Below you find the volume per atom, density and shear modulus for 10 crystals of space group Immm. The numbers are calculated values. We used PET-OMat-S in UPET 0.3.1.

```
crystal      volume per atom (Å³)  density (g/cm³)  shear modulus (GPa)
Hf3C2N                      12.25           12.953                178.6
HfTi4N5                     10.09            7.240                150.7
Al4InN5                      9.40            5.171                149.7
Zr3Ti4N7                    10.78            6.197                135.1
Hf3VO8                      12.13            8.149                 97.6
Mn2Fe3                      11.19            8.237                 77.8
In6Ni4CuAu                  18.68            8.771                 37.2
Mg5Cd2Se7                   21.78            4.896                 36.8
Mg2ZnTeSe2                  22.26            4.966                 32.6
Ca2Hf2SnCl5                 24.42            4.985                 19.3
```

Hf3C2N has the highest shear modulus in the table, at 178.6 GPa. Ca2Hf2SnCl5 has the lowest shear modulus, at 19.3 GPa. Compare the volume per atom with the shear modulus. On the whole, a larger volume per atom comes with a lower shear modulus. The tendency does not always hold. For Hf3C2N the volume per atom is 12.25 Å³, for Zr3Ti4N7 it is 10.78 Å³. The shear modulus of Hf3C2N is 178.6 GPa, which is higher than the 135.1 GPa of Zr3Ti4N7. Compare Hf3C2N with Hf3VO8. The volume per atom is almost equal (12.25 Å³ and 12.13 Å³). The shear modulus is not: 178.6 GPa for Hf3C2N, 97.6 GPa for Hf3VO8. The 4 crystals that contain nitrogen have a mean shear modulus of 153.5 GPa. For the others the mean is 50.2 GPa.